**A comparison of maximum atomic spin moments across crystals of three elements**

Here we consider 13 crystals of three elements and report their maximum atomic spin moments, which were calculated at the revPBE level with FLEUR. The structures used here had previously been relaxed with PBEsol. The mean atomic mass is not a result of the calculations but follows directly from the chemical formula.

```
crystal                max. spin moment of an atom (μB)  mean atomic mass (u)
CeGa2Ir2 (I4/mmm)                                   0.6                 132.8
CoNiPt2 (I-4m2)                                     1.9                 126.9
FeCoPt2 (Pmmm)                                      3.0                 126.2
Fe2PdPt (Pmmm)                                      2.9                 103.3
Fe2NiPt (Pmmm)                                      2.7                  91.4
Ni6PdPt (Pmm2)                                      0.8                  81.7
Co2Ni5Pt (P4/mmm)                                   1.8                  75.8
GdYN2 (P-6m2)                                       6.9                  68.5
CoMoSi (half-Heusler)                               0.3                  61.0
MnFe2Ni9 (P4/mmm)                                   3.2                  57.9
Fe6CoNi (Amm2)                                      2.6                  56.6
Fe3Ni3C2 (C2)                                       2.0                  46.0
NiCuCl4 (Cmmm)                                      1.2                  44.0
```

Of all entries, GdYN2 shows the largest maximum atomic spin moment and CoMoSi the smallest. For these crystals, the mean atomic mass and the maximum atomic spin moment appear to vary independently of one another.